Table of density of states near the Fermi level, mean nearest-neighbour distance and net spin moment per atom for films with (111) faces

The table lists the density of states near the Fermi level, mean nearest-neighbour distance and net spin moment per atom of 9 films with (111) faces, as calculated with PBEsol in GPAW.

| crystal | crystal structure | film | DOS within 0.2 eV of the Fermi level (states/eV per atom) | mean nearest-neighbour distance (Å) | net moment per atom (μB) |
|---|---|---|---|---|---|
| Fe2Co3Si4(111) | – | 9 Å, Fe at the surface | 0.370 | 2.277 | 0.69 |
| Co(111) | – | 8 Å, Co at the surface | 0.768 | 2.403 | 1.65 |
| FePd3(111) | Cu3Au type | 8.8 Å | 0.846 | 2.611 | 1.05 |
| FeCu(111) | – | 8 Å, Fe at the surface | 1.006 | 2.522 | 1.29 |
| CoCu(111) | – | 8 Å, Co at the surface | 1.085 | 2.503 | 0.80 |
| Fe3Os3Ge2(111) | – | 8 Å, Os at the surface | 1.180 | 2.510 | 0.85 |
| Ni2Ag3Pt3(111) | – | 9 Å, Pt at the surface | 1.207 | 2.660 | 0.19 |
| ZrTi(111) | – | 10 Å, Ti at the surface | 1.606 | 2.881 | 0.52 |
| Ni2Au3(111) | – | 12 Å, Ni at the surface | 1.616 | 2.664 | 0.23 |

In general, the density of states near the Fermi level is higher where the mean nearest-neighbour distance is larger. One exception is given by FePd3(111) and CoCu(111), with values of mean nearest-neighbour distance of 2.611 Å and 2.503 Å and values of density of states near the Fermi level of 0.846 states/eV per atom and 1.085 states/eV per atom. Here the crystal with the larger mean nearest-neighbour distance, FePd3(111), has the lower density of states near the Fermi level. ZrTi(111) shows the largest mean nearest-neighbour distance of the table and Fe2Co3Si4(111) the smallest.